**Crystals that contain tungsten: formation energy, basal-plane phonon-limited resistivity at 300 K and volume per atom**

Unnamed-code calculations with PBEsol gave the formation energy, basal-plane phonon-limited resistivity at 300 K and volume per atom of the 14 crystals that contain tungsten set out in the table.

\begin{tabular}{lrrr}
\hline
crystal & formation energy (eV/atom) & basal-plane phonon-limited resistivity at 300 K (μΩ cm) & volume per atom (Å³) \\
\hline
Nb2W (P-3m1) & -0.04 & 9.2 & 16.8 \\
Ta3W2 (I4/mmm) & -0.09 & 7.8 & 16.7 \\
Nb2W3 (I4/mmm) & -0.05 & 4.6 & 16.3 \\
W4Mo (R-3m) & -0.01 & 5.5 & 15.6 \\
W2Mo (I4/mmm) & -0.01 & 5.5 & 15.6 \\
Al5W (R32) & -0.15 & 18.1 & 15.2 \\
TaCuW2 (P4mm) & 0.14 & 15.1 & 15.1 \\
TaWMoP3 (R3) & -0.75 & 19.4 & 14.6 \\
WMoSi4 (P4/mmm) & -0.53 & 15.7 & 13.3 \\
CoW (P4/mmm) & 0.01 & 7.2 & 12.7 \\
TiWC2 (P-4m2) & 0.08 & 22.5 & 12.7 \\
VWN (R3m) & -0.59 & 26.6 & 11.1 \\
WMoC2 (P-3m1) & -0.06 & 24.5 & 10.3 \\
Ti3WC4 (I4/mmm) & -0.78 & 18.5 & 9.9 \\
\hline
\end{tabular}

The basal-plane phonon-limited resistivity at 300 K is highest for VWN (26.6 μΩ cm) and lowest for Nb2W3 (4.6 μΩ cm). Taken across the table, the crystals with the larger volume per atom mostly show the lower basal-plane phonon-limited resistivity at 300 K. It does not hold for Al5W against CoW: volume per atom 15.2 Å³ against 12.7 Å³, but basal-plane phonon-limited resistivity at 300 K 18.1 μΩ cm against 7.2 μΩ cm, so the basal-plane phonon-limited resistivity at 300 K of Al5W is higher. Splitting the table, the 3 crystals that contain carbon average 21.8 μΩ cm in basal-plane phonon-limited resistivity at 300 K, and the rest average 12.2 μΩ cm.